## Crystals that contain vanadium: Debye temperature and mean nearest-neighbour distance

The table lists Debye temperature and mean nearest-neighbour distance for 16 crystals that contain vanadium, calculated with MACE-MPA-0 in MACE.

| crystal | elastic Debye temperature (K) | mean nearest-neighbour distance (Å) |
|---|---|---|
| Hf2VRh (I4_1/amd) | 275 | 2.804 |
| VPd3 (Cu3Au type) | 405 | 2.766 |
| V5Mo3 (P4/mmm) | 358 | 2.645 |
| Zr2HfVS8 (C2/m) | 267 | 2.477 |
| HfVP2 (Imm2) | 450 | 2.476 |
| VNiPt (P4/nmm) | 188 | 2.422 |
| VCo3Ni2SiGe2 (Pm) | 370 | 2.335 |
| ZrVC2 (P4/mmm) | 732 | 2.228 |
| Ta2V2WC5 (R-3m) | 587 | 2.151 |
| VWC2 (Pmm2) | 643 | 2.145 |
| TaVCN (P3m1) | 479 | 2.135 |
| TaVC2 (P2/m) | 639 | 2.108 |
| K2NbVO6 (Fm-3m) | 709 | 2.108 |
| HfTi3VN5 (Cm) | 660 | 2.094 |
| VCrO3 (R32) | 615 | 2.018 |
| V3IrO8 (C2/m) | 551 | 1.932 |

Mean nearest-neighbour distance ranges from 1.932 Å for V3IrO8 to 2.804 Å for Hf2VRh. Crystals with a larger mean nearest-neighbour distance mostly have a lower Debye temperature. ZrVC2 and V3IrO8 go against this tendency. ZrVC2 has the larger mean nearest-neighbour distance (2.228 Å against 1.932 Å), yet its Debye temperature is higher: 732 K against 551 K. With mean nearest-neighbour distance of 2.135 Å and 2.108 Å, TaVCN and K2NbVO6 are near twins in that respect. In Debye temperature they differ: 479 K and 709 K.